Calculations with r2SCAN+D4 in the unnamed plane-wave code gave the volume per atom, density, formation energy and band gap of 13 crystals of 5 elements, which are listed in the table.

\begin{tabular}{lrrrr}
\hline
crystal & volume per atom (Å³) & density (g/cm³) & formation energy (eV/atom) & band gap (eV) \\
\hline
HgH4C3I2N (P-1) & 18.0 & 4.27 & -0.229 & 2.5 \\
BaSrCu2S2F2 (P4mm) & 17.7 & 5.33 & -2.326 & 2.0 \\
ZnBe3TeSe2S (Cm) & 18.9 & 4.50 & -0.823 & 2.2 \\
H3C4S2NO (P-1) & 12.3 & 1.78 & -0.201 & 1.3 \\
Cd3Hg3Te3SeS2 (Cm) & 30.7 & 6.61 & -0.389 & 0.0 \\
Na2H6SeSO10 (P1) & 10.9 & 2.46 & -1.311 & 4.8 \\
Al2GaTl3TeSe5 (Cm) & 29.0 & 6.01 & -0.527 & 1.0 \\
HgH4C3NCl2 (P-1) & 13.9 & 3.54 & -0.314 & 3.0 \\
AlGa2Tl3TeSe5 (Cm) & 28.9 & 6.24 & -0.479 & 0.7 \\
HgH4C3Br2N (P-1) & 15.4 & 4.05 & -0.280 & 2.8 \\
Cd3Hg3Te3Se2S (Cm) & 31.3 & 6.69 & -0.391 & 0.0 \\
AlGa2Cd3Bi3Te3 (Cm) & 33.2 & 6.31 & -0.245 & 0.0 \\
AlAgSiTe2Se2 (C2) & 27.5 & 4.97 & -0.443 & 2.0 \\
\hline
\end{tabular}

Where the volume per atom was larger, the density was mostly higher too. Not every pair followed it. ZnBe3TeSe2S had a larger volume per atom than BaSrCu2S2F2 (18.9 Å³ against 17.7 Å³), but a density of 4.50 g/cm³, which was lower than the 5.33 g/cm³ of BaSrCu2S2F2.

Density was obtained as the mean atomic mass divided by the volume per atom. With the mass in u and the volume in Å³, the quotient was multiplied by 1.6605 to give g/cm³. The volume per atom ranged from 10.9 Å³ for Na2H6SeSO10 to 33.2 Å³ for AlGa2Cd3Bi3Te3. The 7 crystals that contain tellurium averaged 28.5 Å³ in volume per atom, while all other crystals averaged 14.7 Å³.